We calculated the density and volume per atom of 7 crystals with the antifluorite structure that contain molybdenum. The method was PBE, and the runs were done in VASP 6.6.1. The mean atomic mass needs no calculation of this kind. You can read it off the formula.

| crystal | mean atomic mass (u) | density (g/cm³) | volume per atom (Å³) |
|---|---|---|---|
| Sc2Mo | 62.0 | 4.51 | 22.82 |
| Zr2Mo | 92.8 | 6.75 | 22.84 |
| Cd2Mo | 106.9 | 7.68 | 23.12 |
| Mo2Ge | 88.2 | 8.33 | 17.57 |
| Mo2Te | 106.5 | 8.72 | 20.27 |
| Ru2Mo | 99.4 | 9.73 | 16.95 |
| Ta2Mo | 152.6 | 12.37 | 20.48 |

In the table, Ta2Mo has the highest density. That value is 12.37 g/cm³. At the other end sits Sc2Mo, with 4.51 g/cm³. Now compare the density with the mean atomic mass. Crystals whose density is higher mostly have a higher mean atomic mass too. This is a tendency, not a strict rule. Ru2Mo and Cd2Mo break the pattern. The density of Ru2Mo is higher: 9.73 g/cm³ against 7.68 g/cm³. But its mean atomic mass is lower: 99.4 u against 106.9 u. Compare Cd2Mo with Ru2Mo. The atoms of Cd2Mo weigh more on average. But they have more room each: 23.12 Å³ versus 16.95 Å³. Since density is mass per atom over volume per atom, that volume wins out. So Cd2Mo ends up less dense.